### Calculated net spin moment per atom outside the frozen 4f shells and lattice parameter a of crystals of space group P6_3mc that contain tin

For 8 crystals of space group P6_3mc that contain tin, the net spin moment per atom outside the frozen 4f shells and lattice parameter a were computed with PBE. The program used was VASP. The table summarises the results. Unlike the other columns, the mean atomic mass does not come from the calculations but from the formula of each crystal.

| crystal | mean atomic mass (u) | net moment per atom, without frozen 4f (μB) | a (Å) |
|---|---|---|---|
| NdMnSn | 106 | 1.21 | 9.489 |
| Nd3Mn8Sn4 | 90 | 1.00 | 9.237 |
| Tb3Mn8Sn4 | 93 | 0.98 | 9.092 |
| Sm3Co8Sn4 | 93 | 0.50 | 8.984 |
| Tb3Co8Sn4 | 95 | 0.49 | 8.916 |
| Dy3Co8Sn4 | 96 | 0.48 | 8.898 |
| Er3Co8Sn4 | 97 | 0.48 | 8.865 |
| Tm3Co8Sn4 | 97 | 0.47 | 8.851 |

The table suggests a connection between net spin moment per atom outside the frozen 4f shells and lattice parameter a. Crystals with a larger net spin moment per atom outside the frozen 4f shells usually show a larger lattice parameter a as well.